### Table of bulk moduli: crystals of space group C2/m

The bulk moduli below were calculated for 6 crystals of space group C2/m with MACE-MPA-0, using MACE. The mean atomic mass is derived from the formula alone.

```
crystal    mean atomic mass (u)  bulk modulus (GPa)
Pt6SiGe3                  141.6               181.6
MnCoGe2                    64.8                93.9
SiGeSn2O8                  38.8               206.1
CoNi4                      58.7               216.0
Ti4AlN5                    28.8               247.7
FeNi2B3                    34.3               231.8
```

The bulk modulus is highest for Ti4AlN5, at 247.7 GPa, and lowest for MnCoGe2, at 93.9 GPa. By and large, the crystals with the higher mean atomic mass are those with the lower bulk modulus. Compare Pt6SiGe3 with MnCoGe2. With 141.6 u, Pt6SiGe3 has the higher mean atomic mass (against 64.8 u), yet its bulk modulus of 181.6 GPa is higher than the 93.9 GPa of MnCoGe2. For the 3 crystals that contain germanium, the mean bulk modulus comes to 160.5 GPa. The remaining crystals give 231.8 GPa.